### Defect formation energy, maximum shift of a host atom and outward shift of the neighbours of point defects in crystals that contain silicon

The table below gives defect formation energy, maximum shift of a host atom and outward shift of the neighbours for 7 point defects in crystals that contain silicon. All values were obtained from PET-MAD-S 1.6 calculations carried out in UPET.

| crystal | crystal structure | defect | defect formation energy (eV) | max. shift of a host atom (Å) | mean outward shift of neighbours (Å) |
|---|---|---|---|---|---|
| SiGe7 | P3m1 | Ge vacancy (site 4 of 7), cell of 31 atoms | 2.60 | 0.371 | -0.30 |
| SiGe | Pm | Si vacancy (site 1 of 4), cell of 31 atoms | 3.55 | 0.440 | -0.24 |
| Si3Sn | R3m | Si-on-Sn antisite, cell of 28 atoms | 0.08 | 0.187 | -0.18 |
| Si3Ge4Sn | Pmm2 | Si-on-Sn antisite, cell of 32 atoms | -0.14 | 0.177 | -0.17 |
| SiTe2 | – | Si-on-Te antisite, sheet, cell of 36 atoms | 0.28 | 0.374 | -0.14 |
| Si4Ge5Sn | Cm | Si-on-Ge antisite (site 4 of 5), cell of 30 atoms | 0.04 | 0.040 | -0.04 |
| HfTiSi4 | F222 | Si vacancy (14-fold site), cell of 35 atoms | 1.77 | 0.131 | -0.02 |

The outward shift of the neighbours and the maximum shift of a host atom broadly move in opposite directions: a larger outward shift of the neighbours usually goes with a smaller maximum shift of a host atom. Compared with the Si-on-Sn antisite in Si3Sn, the Si-on-Te antisite in SiTe2 has a larger outward shift of the neighbours (-0.14 Å versus -0.18 Å) but a maximum shift of a host atom that is larger (0.374 Å versus 0.187 Å), contrary to the general tendency. The outward shift of the neighbours ranges from -0.30 Å for the Ge vacancy in SiGe7 to -0.02 Å for the Si vacancy in HfTiSi4.